Computed densities of states near the Fermi level across crystals that contain nitrogen

We calculate densities of states near the Fermi level for 14 crystals that contain nitrogen with PW91, using VASP, and list them below. Structure relaxation precedes these calculations and uses PBEsol. The atomic mass column needs no calculation. Each value derives from the formula.

| crystal | structure | DOS within 0.2 eV of the Fermi level (states/eV per atom) | mean atomic mass (u) |
|---|---|---|---|
| Zr3CN | R-3 | 0.733 | 60 |
| Ba2N | R-3m | 0.656 | 96 |
| Hf2Mo2CN | Cmmm | 0.601 | 96 |
| TiNbN2 | P4/nmm | 0.444 | 42 |
| TiSiN2 | P4/nmm | 0.391 | 26 |
| HfTiN2 | P4/nmm | 0.386 | 64 |
| HfTi2CN2 | I4/mmm | 0.372 | 52 |
| HfTiN2 | Pmmn | 0.364 | 64 |
| Ta2N | P-31m | 0.347 | 125 |
| ZrHfN2 | P4/mmm | 0.310 | 74 |
| Hf3MoN4 | Cmmm | 0.272 | 86 |
| In3AsN2 | P3m1 | 0.163 | 75 |
| NbN | WC type | 0.117 | 53 |
| ScN | rock salt | 0.025 | 29 |

The density of states near the Fermi level and the mean atomic mass show no clear relation here. At the top in density of states near the Fermi level stands Zr3CN with 0.733 states/eV per atom, at the bottom ScN with 0.025 states/eV per atom. Of the crystals listed, 3 contain carbon. Their mean density of states near the Fermi level is 0.569 states/eV per atom, that of the others 0.316 states/eV per atom.